## Table of shear modulus and formation energy for crystals of space group Cm

The table below lists shear modulus and formation energy for 12 crystals of space group Cm, calculated with PET-OMat-S in UPET.

```
crystal       shear modulus (GPa)  formation energy (eV/atom)
TaAl2Co3                    62.25                       -0.24
Ga4Bi2AsP                   23.91                       -0.08
Ni7RuSi8                    69.72                       -0.49
AlCoNi                      61.16                       -0.30
TaNbAl4Ni2                  49.07                       -0.25
HfSi3Ge2N8                 158.48                       -0.62
Al3NiRu3                    89.92                       -0.43
Ti3VSi8                     90.67                       -0.49
In5Sb2As2P                  23.28                       -0.17
AlGa2In3Te6                 17.23                       -0.26
ZnBe2CdTeSe3                29.41                       -0.61
Ag2As2Se3S3                  4.42                        0.01
```

In most pairs of crystals, the one with the higher formation energy has the lower shear modulus. TaAl2Co3 and ZnBe2CdTeSe3 run against this tendency. TaAl2Co3 has the higher formation energy, -0.24 eV/atom against -0.61 eV/atom, yet its shear modulus is higher: 62.25 GPa against 29.41 GPa. Of the crystals, 3 contain arsenic. Their formation energy averages -0.08 eV/atom, against -0.41 eV/atom for the remainder. Of all entries, Ag2As2Se3S3 shows the highest formation energy and HfSi3Ge2N8 the lowest: 0.01 eV/atom against -0.62 eV/atom. HfSi3Ge2N8 (formation energy -0.62 eV/atom, shear modulus 158.48 GPa) and ZnBe2CdTeSe3 (formation energy -0.61 eV/atom, shear modulus 29.41 GPa) match closely in formation energy but not in shear modulus.